### Table of surface energy and mean nearest-neighbour distance for films with (001) faces

The table below lists the surface energy and mean nearest-neighbour distance of 12 films with (001) faces. All values were calculated with MACE-MPA-0 in MACE.

```
crystal       crystal structure    film  surface energy (J/m²)  mean nearest-neighbour distance (Å)
FeSi(001)                 P2_13  11.1 Å                  2.085                               2.2915
NiSi(001)                  Pnma   8.4 Å                  1.882                               2.2841
Ba2CuO3(001)               Immm  19.4 Å                  0.420                               2.2149
CaBi2(001)                 Cmcm   9.1 Å                  0.426                               3.1833
TaNb2C3(001)             I4/mmm   6.7 Å                  1.812                               2.1851
SiO2(001)              P4_32_12   8.8 Å                  1.901                               1.5980
AlAu2(001)               I4/mmm   8.8 Å                  1.025                               2.7523
TiAu2(001)               I4/mmm  12.7 Å                  1.237                               2.8341
ReTe2(001)                 Pa-3  13.1 Å                  0.655                               2.6520
Ir(001)                     fcc   5.8 Å                  2.892                               2.6745
ScHf4N5(001)               I4/m   9.0 Å                  1.429                               2.1938
MnCoSi(001)                Pnma   6.8 Å                  2.208                               2.3176
```

Among these crystals the mean nearest-neighbour distance is largest for CaBi2(001) and smallest for SiO2(001), with values of 3.1833 Å and 1.5980 Å. Knowing the surface energy of a crystal here tells one little about its mean nearest-neighbour distance. A similar surface energy does not guarantee a similar mean nearest-neighbour distance. For NiSi(001) and SiO2(001) the surface energy is 1.882 J/m² and 1.901 J/m², while the mean nearest-neighbour distance is 2.2841 Å and 1.5980 Å.